### Computed density and lattice parameter a, crystals of the Cu3Au type that contain germanium

Calculations with PBEsol in VASP 6.6.1 gave the density and lattice parameter a of the 11 crystals of the Cu3Au type that contain germanium in this table. The mean atomic mass needs no calculation of the crystal. The formula gives it.

```
crystal,density (g/cm³),a (Å),mean atomic mass (u)
Mn3Ge,8.497,3.593,59.36
LaGe3,7.061,4.378,89.20
Ru3Ge,11.458,3.791,93.96
Pt3Ge,18.207,3.915,164.47
Ta3Ge,15.203,4.066,153.87
Nb3Ge,8.764,4.053,87.84
Ni3Ge,9.422,3.526,62.18
Cu3Ge,8.915,3.660,65.82
Pd3Ge,11.244,3.868,97.97
Cr3Ge,8.027,3.616,57.15
V3Ge,7.121,3.746,56.36
```

Of these, LaGe3 has the largest lattice parameter a (4.378 Å) and Ni3Ge the smallest lattice parameter a (3.526 Å). Crystals with a higher mean atomic mass mostly have a larger lattice parameter a. Pt3Ge breaks this tendency: its mean atomic mass is higher than that of LaGe3 (164.47 u against 89.20 u), yet its lattice parameter a is smaller (3.915 Å against 4.378 Å). Another exception follows from Ni3Ge and V3Ge. Although Ni3Ge has a higher mean atomic mass (62.18 u, against 56.36 u for V3Ge), its lattice parameter a is smaller: 3.526 Å against 3.746 Å. The lattice parameter a grows at every step along V3Ge 3.746 Å, Nb3Ge 4.053 Å, Ta3Ge 4.066 Å, where one element moves down its group.